**Minimum direct gap, ionisation energy and electron affinity of films that contain silicon**

The table below gathers 12 films that contain silicon and gives their minimum direct gap, ionisation energy and electron affinity, all calculated with HSE06@PBE in GPAW. The geometry of each crystal came from an earlier relaxation with PBE, a method other than the one used for the values here.

| crystal | crystal structure | film | minimum direct gap (eV) | ionisation energy (eV) | electron affinity (eV) |
|---|---|---|---|---|---|
| SiPbC2(11-20) | P6_3mc | 6.8 Å | 0.94 | 4.0 | 3.1 |
| Si2Ge(001) | C2/m | 11.5 Å, H-capped | 1.76 | 4.9 | 3.3 |
| Si4GeSn(100) | Imm2 | 6.0 Å, H-capped | 1.79 | 4.9 | 3.1 |
| Si3Ge(001) | C2/m | 13.4 Å, H-capped | 1.82 | 5.1 | 3.4 |
| CdSiAs2(110) | I-42d | 6.3 Å | 1.00 | 5.5 | 4.5 |
| Si5Ge(11-20) | P3m1 | 3.9 Å, H-capped | 2.84 | 5.5 | 2.7 |
| SiSe2(110) | I-42d | 6.3 Å | 2.78 | 6.8 | 4.0 |
| HfSiO4(001) | P2_1/c | 10.0 Å | 5.06 | 7.2 | 2.1 |
| Y2Si2O7(110) | C2/m | 16.3 Å | 5.89 | 7.6 | 1.7 |
| Si2SO3(001) | – | 7 Å, S at the surface | 4.16 | 7.9 | 3.8 |
| MgSiO3(100) | C2/m | 15.6 Å | 4.96 | 8.0 | 3.0 |
| SiGeO4(100) | P2_1 | 8.8 Å | 6.03 | 9.8 | 3.8 |

As a rule, crystals with a larger minimum direct gap here also have a higher ionisation energy, though the pattern is not without exceptions. The trend does not always hold. Si4GeSn(100) has a larger minimum direct gap than CdSiAs2(110) (1.79 eV against 1.00 eV), yet its ionisation energy is lower: 4.9 eV compared with 5.5 eV. Among the 5 entries that contain oxygen, the mean ionisation energy is 8.1 eV, while for the others it is 5.2 eV.